This table summarizes volume per atom and density of 12 crystals that contain titanium, as computed at the PBE level with VASP 6.6.1. No calculation enters the mean atomic mass, which is fixed by the formula.

| crystal | mean atomic mass (u) | volume per atom (Å³) | density (g/cm³) |
|---|---|---|---|
| Ti3SiO8 (C2/m) | 25 | 9.990 | 4.151 |
| Ti2MnNiO6 (R3) | 31 | 10.554 | 4.804 |
| TiVSi2 (Cmmm) | 39 | 13.809 | 4.659 |
| HfTi6N7 (C2/m) | 40 | 9.940 | 6.727 |
| Ti4ZnGeC2 (P-6m2) | 44 | 13.691 | 5.359 |
| TiTa2NbO8 (Pmmm) | 53 | 11.777 | 7.410 |
| Ti3AlGe2 (P6_3/mmc) | 53 | 18.069 | 4.838 |
| Zr3TiN2 (Imma) | 58 | 15.277 | 6.333 |
| TiGa (P4/mmm) | 59 | 15.770 | 6.191 |
| TiTaSi2 (Pmmm) | 71 | 15.283 | 7.741 |
| HfTiWN3 (P3m1) | 75 | 10.502 | 11.918 |
| Ti2NiCu3W2 (I4mm) | 89 | 14.037 | 10.540 |

- In general, density and mean atomic mass rise together in this set.
- Compared with Ti3AlGe2, HfTi6N7 has a higher density (6.727 g/cm³ versus 4.838 g/cm³) and yet a lower mean atomic mass (40 u versus 53 u).
- Although its atoms are heavier, Ti3AlGe2 is the less dense of the two. The reason is its larger volume per atom, 18.069 Å³ against 9.940 Å³ for HfTi6N7, since density equals mean atomic mass over volume per atom.
- Among the 3 crystals that contain nitrogen, the mean density is 8.326 g/cm³. For all others it is 6.188 g/cm³.

With PBE, calculated volumes tend to be slightly too large, which makes densities slightly too low. Whether each of these crystals can be synthesised is not settled by such calculations. Some of them exist only on paper.